**Calculated minimum optical phonon frequency, volume per atom and maximum zone-centre phonon frequency without LO shift for crystals of space group Pmm2**

For 6 crystals of space group Pmm2, the minimum optical phonon frequency, volume per atom and maximum zone-centre phonon frequency without LO shift given here were computed with r2SCAN, using VASP.

```json
[
  {"crystal": "SnPbSe2", "min. optical phonon at Γ (cm⁻¹)": -62, "volume per atom (Å³)": 28.83, "max. phonon at Γ, no LO shift (cm⁻¹)": 104.2},
  {"crystal": "LuZrHf2", "min. optical phonon at Γ (cm⁻¹)": 75, "volume per atom (Å³)": 23.81, "max. phonon at Γ, no LO shift (cm⁻¹)": 155.6},
  {"crystal": "PbSnS2", "min. optical phonon at Γ (cm⁻¹)": -115, "volume per atom (Å³)": 26.07, "max. phonon at Γ, no LO shift (cm⁻¹)": 159.2},
  {"crystal": "GeSnTeSe", "min. optical phonon at Γ (cm⁻¹)": 22, "volume per atom (Å³)": 28.82, "max. phonon at Γ, no LO shift (cm⁻¹)": 179.3},
  {"crystal": "Si3Ge5", "min. optical phonon at Γ (cm⁻¹)": 87, "volume per atom (Å³)": 21.65, "max. phonon at Γ, no LO shift (cm⁻¹)": 468.8},
  {"crystal": "AlGaPN", "min. optical phonon at Γ (cm⁻¹)": 156, "volume per atom (Å³)": 15.12, "max. phonon at Γ, no LO shift (cm⁻¹)": 579.2}
]
```

The minimum optical phonon frequency and the volume per atom largely move against each other, and a smaller volume per atom is found mostly among the crystals whose minimum optical phonon frequency is higher. Among the crystals that break the pattern are SnPbSe2 and PbSnS2, where a higher minimum optical phonon frequency for SnPbSe2 (-62 cm⁻¹ against -115 cm⁻¹) goes with a larger volume per atom (28.83 Å³ against 26.07 Å³). Averaged over the 3 crystals that contain tin, the volume per atom is 27.91 Å³, against 20.19 Å³ for the rest. At 28.83 Å³, the volume per atom of SnPbSe2 is the largest listed, whereas that of AlGaPN, at 15.12 Å³, is the smallest.

Where the table gives a negative phonon frequency, that frequency is in fact imaginary, so the crystal is not stable in the structure shown.